Using SIESTA 5.4.2 with PBE, substitution energy and density of states near the Fermi level were computed for 10 hafnium-doped crystals, and these values make up the table below.

```
crystal,crystal structure,defect,substitution energy (eV),DOS within 0.4 eV of the Fermi level (states/eV per atom)
Ti4Mo4C5,Cm,"Hf-doped, cell of 26 atoms",0.13,0.5
Ti3WO8,Cmmm,"Hf-doped, cell of 24 atoms",-0.88,0.5
KIn4,I4/mmm,"Hf-doped, cell of 25 atoms",2.45,0.4
ZrSe,NiAs type,"Hf-doped, cell of 36 atoms",0.52,0.4
Ti3NbSi8,Cm,"Hf-doped, cell of 24 atoms",0.18,0.4
Ta2NbC2,R-3m,"Hf-doped, cell of 35 atoms",-0.35,0.3
Ta2WMoN4,P-6m2,"Hf-doped, cell of 32 atoms",-2.82,0.3
TaNbP2,P-6m2,"Hf-doped, cell of 36 atoms",-0.16,0.3
YC2,Immm,"Hf-doped, +1% biaxial strain in the (100) plane, cell of 24 atoms",1.09,0.3
ZrP2,Pnma,"Hf-doped, cell of 24 atoms",0.21,0.2
```

Comparing substitution energy with density of states near the Fermi level row by row, no consistent pattern appears. The substitution energy ranges from -2.82 eV for Hf-doped Ta2WMoN4 up to 2.45 eV for Hf-doped KIn4. The defects are neutral, and their energies are for atoms exchanged with the pure elements.